For 21 point defects in crystals that contain magnesium, the maximum gap near the Fermi level and change in volume per atom were calculated with PBEsol, using VASP, and the results are collected in the following table.

```
crystal      crystal structure                                                                 defect  max. gap near the Fermi level (eV)  change in volume (%)
Mg2AsI                    P3m1                      25% Te, −0.75% biaxial strain in the (0001) plane                                1.16                  0.39
MgZn2Cd3Te6               P3m1                                             As-doped, cell of 36 atoms                                0.83                 −1.54
Mg2SiGeN4                 P2_1                                             Fe-doped, cell of 32 atoms                                0.64                  1.25
Mg3MnO4                  Pm-3m                                             Fe-doped, cell of 32 atoms                                0.51                 −0.68
MgNb2O6                P-42_1m                                              W-doped, cell of 36 atoms                                2.29                 −0.20
MgZn3Cd4O8                  Pm                                                               12.5% Ga                                0.23                 −1.73
MgF2                      Pa-3                                              O-doped, cell of 24 atoms                                4.64                  0.59
Mg2Zn3CdO6                  Cm                                                               16.7% Ga                                0.89                  0.70
MgZnO2                    P3m1   In-doped, −1.5% biaxial strain in the (0001) plane, cell of 36 atoms                                1.27                  1.73
MgZnTe2                   P3m1                                                               5.56% As                                1.22                 −1.28
Mg3ZnO4                   Cmmm                                             Au-doped, cell of 32 atoms                                0.76                  3.06
MgZnSe2                     Cm  Ni-doped, +0.8% biaxial strain in the (10-10) plane, cell of 32 atoms                                0.57                 −0.51
MgWO4                     P2/c                                             Te-doped, cell of 24 atoms                                2.93                  0.34
MgGaInO4                   R3m                                                                6.25% N                                1.30                  0.74
Mg3Ti2O7                Cmc2_1                                                                  25% V                                1.73                 −0.89
MgCr2O4               I4_1/amd                                             Sb-doped, cell of 28 atoms                                0.73                  4.51
MgH2                    rutile                                             Ga-doped, cell of 48 atoms                                2.51                 −0.02
Mg2Zn3HgS6                P3m1                                             Li-doped, cell of 36 atoms                                1.33                 −0.08
MgHgTeSe                   R3m                                                               14.3% In                                0.24                  0.59
MgZn2O3                   P3m1                                              Y-doped, cell of 36 atoms                                0.87                  3.05
Mg2C3                     Pnnm                                                                16.7% O                                0.79                  1.11
```

In this table, the maximum gap near the Fermi level and the change in volume per atom show no clear relation. The maximum gap near the Fermi level ranges from 0.23 eV for MgZn3Cd4O8 with 12.5% Ga to 4.64 eV for O-doped MgF2.